This table holds calculated values, not measured ones: the density and mean nearest-neighbour distance of 17 crystals that contain tin, obtained with PBE+D3(BJ) in GPAW. Unlike the other columns, the mean atomic mass follows from the formula alone.

```
crystal              density (g/cm³)  mean atomic mass (u)  mean nearest-neighbour distance (Å)
Hf3Sn2Te4Se6 (P3m1)             7.22                   117                               2.7639
SnPbSb2 (R3m)                   5.95                   142                               2.8545
W3SnSe7S (P3m1)                 8.43                   105                               2.5855
GeSn3Se8 (C2/m)                 5.95                    88                               2.6488
PtSnSe2S2 (P-3m1)               6.99                    89                               2.5562
MgSnAs2 (R3m)                   4.44                    73                               2.5736
WSnSe2S2 (P-6m2)                7.02                    87                               2.6062
Re3SnSe2S6 (Pm)                 7.47                    86                               2.4232
HfSnSe2S2 (Pm)                  6.04                    87                               2.5923
MoSnSe3S (P3m1)                 6.26                    81                               2.5931
Sn3Se4S2 (P3m1)                 5.56                    82                               2.6684
ReMo2SnS8 (P3m1)                5.65                    63                               2.4436
SiSnSe2S2 (Pm)                  4.70                    61                               2.4434
MoSnS4 (Pmmn)                   4.77                    57                               2.4466
HfSn3Se8 (P2/m)                 6.37                    97                               2.7041
MgSnO2 (Pmm2)                   4.47                    44                               2.0517
ZrSnTe (P4/nmm)                 7.93                   113                               2.9722
```

A higher mean atomic mass usually goes with a larger mean nearest-neighbour distance here. Compare W3SnSe7S with Sn3Se4S2. Although W3SnSe7S has the higher mean atomic mass, 105 u against 82 u, its mean nearest-neighbour distance of 2.5855 Å is smaller than that of Sn3Se4S2, 2.6684 Å. The largest mean nearest-neighbour distance in the table belongs to ZrSnTe, at 2.9722 Å, and the smallest to MgSnO2, at 2.0517 Å.